# Crystals of two elements: density, Poisson's ratio, elastic constant C33 and transverse speed of sound

We report here the density, Poisson's ratio, elastic constant C33 and transverse speed of sound of 6 crystals of two elements, as calculated at the PET-MAD-S 1.6 level in UPET.

| crystal | structure | density (g/cm³) | Poisson's ratio | C33 (GPa) | transverse speed of sound (km/s) |
|---|---|---|---|---|---|
| YB2 | P6/mmm | 5.0 | 0.142 | 305 | 5.1 |
| Ge3C | P3m1 | 5.6 | 0.241 | 237 | 3.3 |
| Zr5Bi4 | P6_3/mcm | 10.0 | 0.314 | 160 | 2.0 |
| ZrAg | P4/nmm | 8.2 | 0.315 | 140 | 2.3 |
| InP | wurtzite | 4.7 | 0.302 | 129 | 2.5 |
| Ge5Pb3 | R3m | 7.1 | 0.348 | 68 | 1.3 |

- Zr5Bi4 shows the highest density (10.0 g/cm³) and InP the lowest (4.7 g/cm³).
- Broadly speaking, the density and the transverse speed of sound move in opposite directions: where the former is higher, the latter is usually lower.
- This tendency is not without exceptions. YB2 has a higher density than InP (5.0 g/cm³ against 4.7 g/cm³), yet its transverse speed of sound is higher (5.1 km/s against 2.5 km/s).